## Crystals of space group P4/mmm and their calculated density of states near the Fermi level and density

This table contains the density of states near the Fermi level and density of 15 crystals of space group P4/mmm. All values were obtained from calculations with RPBE in SIESTA.

| crystal | DOS within 0.2 eV of the Fermi level (states/eV per atom) | density (g/cm³) |
|---|---|---|
| Zr2NiPt | 1.167 | 10.04 |
| RuMo | 1.113 | 10.86 |
| Zr2AgPt | 1.073 | 10.07 |
| TaRu | 1.016 | 14.40 |
| Li2PbSbN | 0.735 | 6.12 |
| TiMoN2 | 0.625 | 7.07 |
| WSi2 | 0.582 | 8.12 |
| WMo | 0.545 | 14.33 |
| BaGa4Ag3 | 0.469 | 6.34 |
| BaGa4Cu3 | 0.455 | 6.20 |
| HfNbN2 | 0.447 | 10.80 |
| IrW | 0.438 | 20.40 |
| Zr2HfTiN4 | 0.403 | 8.22 |
| Al2CoRh | 0.395 | 6.96 |
| Al2Ir | 0.314 | 7.76 |

The density of states near the Fermi level does not appear to follow the density in any consistent way across this set of crystals.